The following table holds calculated values. It gives the band gaps for 10 crystals that contain lead. The calculations used HSE06 in VASP. The structures used here were not relaxed with the same method. Their relaxation had been done with PBE+D3(BJ). The mean atomic mass is fixed by the composition. It was not calculated.

```
crystal   structure  mean atomic mass (u)  band gap (eV)
CdPbI4         P2/m                137.87           2.93
ZnPbTe2       P-6m2                131.94           0.71
GePbCO         P3m1                 76.96           0.00
ZnPbTe2      P6_3mc                131.94           0.66
PbI2      CdI2 type                153.67           2.89
HgPbTeSe     P6_3mc                153.59           0.90
Sn3PbO4        Pmm2                 78.42           0.75
SnPbO2         P4mm                 89.48           1.12
BePbN2        P-6m2                 61.06           0.00
HgPbI4         R-3m                152.56           1.93
```

Where the band gap is larger, the mean atomic mass is usually higher too. CdPbI4 and HgPbTeSe go against this tendency. The band gap of CdPbI4 is larger, at 2.93 eV against 0.90 eV. Yet its mean atomic mass is lower, at 137.87 u against 153.59 u.

Sn3PbO4 and ZnPbTe2 (P6_3mc) form another exception. Sn3PbO4 has the larger band gap, at 0.75 eV against 0.66 eV. Yet its mean atomic mass is lower, at 78.42 u against 131.94 u. The 3 crystals that contain iodine have a mean band gap of 2.58 eV. The remaining crystals have a mean of 0.59 eV.